### Computed values for crystals that contain lithium: minimum direct gaps

Calculations with LDA in GPAW give the minimum direct gaps of the 15 crystals that contain lithium listed in the table below. The mean atomic mass in the table is not a result of the calculations. It follows directly from the formula.

```
crystal,structure,mean atomic mass (u),minimum direct gap (eV)
Li2O,antifluorite,10,5.507
Li2S,antifluorite,15,4.301
LiAsF6,R-3,24,5.509
LiMgSb,half-Heusler,51,1.869
NaLiSe,P4/nmm,36,2.490
LiIO3,P6_3,36,2.929
Li2SeO3,Cc,23,3.980
Li3N,P6_3/mmc,9,2.175
LiInSe2,I4/mcm,70,1.185
Li2SnBiAsS6,P3,55,1.271
LiO,P6_3/mmc,11,2.312
Cs2LiBiCl6,P4/mmm,69,1.213
LiInS2,P3m1,46,0.579
LiBeAs,P4/nmm,30,1.304
LiAlO2,R-3m,16,6.760
```

The largest minimum direct gap in the table belongs to LiAlO2 (6.760 eV), the smallest to LiInS2 (0.579 eV). The minimum direct gap tends to run against the mean atomic mass. Crystals whose mean atomic mass is higher mostly show a smaller minimum direct gap, though not in every case. One departure from the rule is found in LiAsF6, whose mean atomic mass of 24 u is higher than the 9 u of Li3N, while its minimum direct gap of 5.509 eV is larger than the 2.175 eV of Li3N. Li2SeO3 and LiO also do not follow the tendency. With 23 u, the mean atomic mass of Li2SeO3 is higher than the 11 u of LiO, while the minimum direct gap of Li2SeO3, 3.980 eV, is larger than that of LiO, 2.312 eV. Averaged over the 5 crystals that contain oxygen, the minimum direct gap comes to 4.298 eV, compared with 2.190 eV for the rest.